The table below lists the density of states near the Fermi level and formation energy of 8 crystals that contain lithium, calculated with rev-vdW-DF2 in VASP 6.6.1. The mean atomic mass in the table is not a result of the calculations. It follows directly from the formula.

```json
[
  {"crystal": "LiIn2Sn", "structure": "Heusler", "DOS within 0.2 eV of the Fermi level (states/eV per atom)": 0.65, "formation energy (eV/atom)": -0.0881, "mean atomic mass (u)": 89},
  {"crystal": "LiPd2Sn", "structure": "Heusler", "DOS within 0.2 eV of the Fermi level (states/eV per atom)": 0.40, "formation energy (eV/atom)": -0.6509, "mean atomic mass (u)": 85},
  {"crystal": "LiAuMoCl6", "structure": "R3", "DOS within 0.2 eV of the Fermi level (states/eV per atom)": 0.55, "formation energy (eV/atom)": -0.9972, "mean atomic mass (u)": 57},
  {"crystal": "Li2SnPbS5", "structure": "P3m1", "DOS within 0.2 eV of the Fermi level (states/eV per atom)": 0.27, "formation energy (eV/atom)": -0.6481, "mean atomic mass (u)": 56},
  {"crystal": "LiAuB2C2", "structure": "P-3m1", "DOS within 0.2 eV of the Fermi level (states/eV per atom)": 0.27, "formation energy (eV/atom)": 0.0101, "mean atomic mass (u)": 42},
  {"crystal": "LiCu2P2", "structure": "I4/mmm", "DOS within 0.2 eV of the Fermi level (states/eV per atom)": 0.20, "formation energy (eV/atom)": -0.3245, "mean atomic mass (u)": 39},
  {"crystal": "LiInO2", "structure": "P4/mmm", "DOS within 0.2 eV of the Fermi level (states/eV per atom)": 0.10, "formation energy (eV/atom)": -1.5165, "mean atomic mass (u)": 38},
  {"crystal": "Li2MgCuF6", "structure": "P4/mmm", "DOS within 0.2 eV of the Fermi level (states/eV per atom)": 0.16, "formation energy (eV/atom)": -2.5928, "mean atomic mass (u)": 22}
]
```

The lowest density of states near the Fermi level belongs to LiInO2, at 0.10 states/eV per atom. The highest belongs to LiIn2Sn, at 0.65 states/eV per atom. On the whole, the density of states near the Fermi level tends to be higher where the mean atomic mass is higher. Compare LiPd2Sn and LiAuMoCl6: the mean atomic mass is higher for LiPd2Sn (85 u, against 57 u), but the density of states near the Fermi level is lower (0.40 states/eV per atom, against 0.55 states/eV per atom). LiAuMoCl6 and Li2SnPbS5 have nearly the same mean atomic mass (57 u and 56 u), but clearly different densities of states near the Fermi level: 0.55 states/eV per atom against 0.27 states/eV per atom. Some of these crystals exist only on paper, and calculations like these don't show which of them can actually be made.